### Computed values of work function and surface energy for films with (311) faces

This table contains 8 films with (311) faces together with their work function and surface energy. None of the values were taken from elsewhere, since I calculated all of them with r2SCAN in GPAW 26.7.0.

| crystal | crystal structure | film | work function (eV) | surface energy (J/m²) |
|---|---|---|---|---|
| Ta(311) | bcc | 4.5 Å | 3.850 | 2.895 |
| SrB6(311) | Pm-3m | 3.8 Å | 3.659 | 2.170 |
| Ni3Ge(311) | Cu3Au type | 4.3 Å | 4.786 | 2.042 |
| Cu3Pt(311) | Cu3Au type | 6.6 Å | 4.800 | 1.908 |
| Al2Pd(311) | antifluorite | 8.9 Å | 4.359 | 1.677 |
| InPt3(311) | Cu3Au type | 4.8 Å | 4.838 | 1.667 |
| Mg2Ge(311) | antifluorite | 9.6 Å | 4.023 | 1.300 |
| Mg(311) | fcc | 5.4 Å | 3.752 | 0.804 |

I could not find any clear relation between the surface energy and the work function in this table. I found the largest work function for InPt3(311), at 4.838 eV, while the smallest belongs to SrB6(311), at 3.659 eV.